## Maximum zone-centre phonon frequency without LO shift, bulk modulus and minimum optical phonon frequency of crystals that contain nitrogen from calculation

We report the maximum zone-centre phonon frequency without LO shift, bulk modulus and minimum optical phonon frequency of 9 crystals that contain nitrogen. Each value was calculated with PBEsol, as implemented in CP2K 2026.2.

| crystal | structure | max. phonon at Γ, no LO shift (cm⁻¹) | bulk modulus (GPa) | min. optical phonon at Γ (cm⁻¹) |
|---|---|---|---|---|
| Zr2TaNbN4 | P-6m2 | 664 | 304.4 | 97.4 |
| HfMoN2 | P-6m2 | 611 | 262.3 | 117.6 |
| InAlN2 | P4/mmm | 633 | 205.8 | −113.0 |
| InBiN2 | P4/mmm | 275 | 139.3 | 72.9 |
| Zn2PbN2 | P-3m1 | 360 | 122.1 | −42.4 |
| Sn3N4 | I-43d | 661 | 80.0 | 75.0 |
| Sn2SN | P4/mmm | 214 | 75.5 | −201.1 |
| CdGeSbN | P3m1 | 604 | 61.6 | 57.6 |
| RbN3 | R-3m | 2110 | 15.4 | 119.4 |

Crystals with a higher minimum optical phonon frequency tend to have a higher maximum zone-centre phonon frequency without LO shift as well. Compared with InAlN2, InBiN2 has a higher minimum optical phonon frequency (72.9 cm⁻¹ against −113.0 cm⁻¹) but a lower maximum zone-centre phonon frequency without LO shift (275 cm⁻¹ against 633 cm⁻¹), contrary to the trend.

HfMoN2 and Sn3N4 likewise do not follow the tendency. The minimum optical phonon frequency is higher for HfMoN2 (117.6 cm⁻¹) than for Sn3N4 (75.0 cm⁻¹), whereas the maximum zone-centre phonon frequency without LO shift is lower for HfMoN2 (611 cm⁻¹) than for Sn3N4 (661 cm⁻¹). The minimum optical phonon frequency of HfMoN2 (117.6 cm⁻¹) is close to that of RbN3 (119.4 cm⁻¹), whereas their maximum zone-centre phonon frequency without LO shift differs clearly, 611 cm⁻¹ compared with 2110 cm⁻¹. Values of the maximum zone-centre phonon frequency without LO shift lie between 214 cm⁻¹, for Sn2SN, and 2110 cm⁻¹, for RbN3.

Where the table lists a negative phonon frequency, the frequency is imaginary, and the structure is unstable in the form considered.